What follows is a table of 13 crystals of space group P3m1 with their elastic constant C11, volume per atom and elastic constant C13, each value calculated with PET-MAD-S 1.6+D3(BJ) in UPET.

```
crystal      C11 (GPa)  volume per atom (Å³)  C13 (GPa)
NaBiSe2             40                  32.7       9.33
Al3Ga5Te8           75                  30.5       8.14
Ga2InSb3            85                  30.4      23.84
Cd2TeS              70                  29.5      35.93
Ga3In5Se6S2         81                  26.7      11.46
Ga8Te2Se5S          92                  25.4      10.25
Zn2Cd4TeS5          89                  24.4      43.28
Mg3SbP              89                  22.2      27.50
Al3Ga5S8           121                  21.5      11.28
CsRbSnF6            51                  17.7      18.02
GePbC2             238                  15.0      48.43
Al2PN              202                  14.7      91.00
Al2BP2N            211                  13.9      77.82
```

- The elastic constant C11 tends to move opposite to the volume per atom, in the sense that crystals whose volume per atom is larger mostly have a lower elastic constant C11.
- An example that does not follow the pattern is Ga2InSb3, whose volume per atom of 30.4 Å³ exceeds the 17.7 Å³ of CsRbSnF6, while the elastic constant C11 of Ga2InSb3 (85 GPa) is higher than that of CsRbSnF6 (51 GPa).
- Among the crystals that contain phosphorus, of which there are 3, the mean volume per atom comes to 16.9 Å³. The other crystals have a mean of 25.4 Å³.